Computed mean nearest-neighbour distance, density, formation energy and lattice parameter c across crystals of space group I4/mcm that contain tellurium

Collected here are the mean nearest-neighbour distance, density, formation energy and lattice parameter c of 6 crystals of space group I4/mcm that contain tellurium, as obtained from PET-OMat-S calculations in UPET.

| crystal | mean nearest-neighbour distance (Å) | density (g/cm³) | formation energy (eV/atom) | c (Å) |
|---|---|---|---|---|
| RbInTe2 | 3.0893 | 4.855 | -0.72 | 7.545 |
| KInTe2 | 3.0787 | 4.660 | -0.72 | 7.462 |
| NaInTe2 | 3.0364 | 5.045 | -0.59 | 7.288 |
| InTlTe2 | 3.0594 | 6.832 | -0.39 | 7.319 |
| GaTlTe2 | 2.8828 | 6.763 | -0.38 | 6.950 |
| InTe | 3.0492 | 5.957 | -0.31 | 7.240 |

With 3.0893 Å, RbInTe2 shows the largest mean nearest-neighbour distance of the set, whereas GaTlTe2, at 2.8828 Å, shows the smallest mean nearest-neighbour distance. A tendency can be seen for the mean nearest-neighbour distance to be larger in crystals whose lattice parameter c is larger. An exception to the tendency is found in NaInTe2 and InTe, where the lattice parameter c is larger for NaInTe2 (7.288 Å versus 7.240 Å) while the mean nearest-neighbour distance of NaInTe2 is smaller (3.0364 Å versus 3.0492 Å).